Calculated mean nearest-neighbour distance and formation energy of crystals of space group P4/mmm that contain carbon

This entry collects mean nearest-neighbour distance and formation energy for 13 crystals of space group P4/mmm that contain carbon. The values come from PET-OMat-S calculations carried out in UPET.

```
crystal    mean nearest-neighbour distance (Å)  formation energy (eV/atom)
Ni2CN                                    2.026                        0.82
CoIr3C                                   2.142                        0.48
Cr2Fe2C                                  1.998                        0.12
Co6GeSnC2                                2.044                        0.00
FeCo2SnC                                 2.074                       -0.01
Mn2GaFeC                                 2.049                       -0.15
NbAlCN                                   2.184                       -0.53
ZrCrCN                                   2.172                       -0.59
Ti6AlGaC2                                2.258                       -0.64
ZrNbC2                                   2.293                       -0.73
V2CN                                     2.071                       -0.75
HfTiC2                                   2.247                       -0.87
Ti2CN                                    2.145                       -1.37
```

The mean nearest-neighbour distance ranges from 1.998 Å for Cr2Fe2C to 2.293 Å for ZrNbC2. There is a broad tendency for the mean nearest-neighbour distance to fall as the formation energy rises, with some exceptions. The tendency does not hold for NbAlCN and V2CN. Although NbAlCN has a higher formation energy (-0.53 eV/atom, against -0.75 eV/atom for V2CN), its mean nearest-neighbour distance of 2.184 Å is larger than the 2.071 Å of V2CN.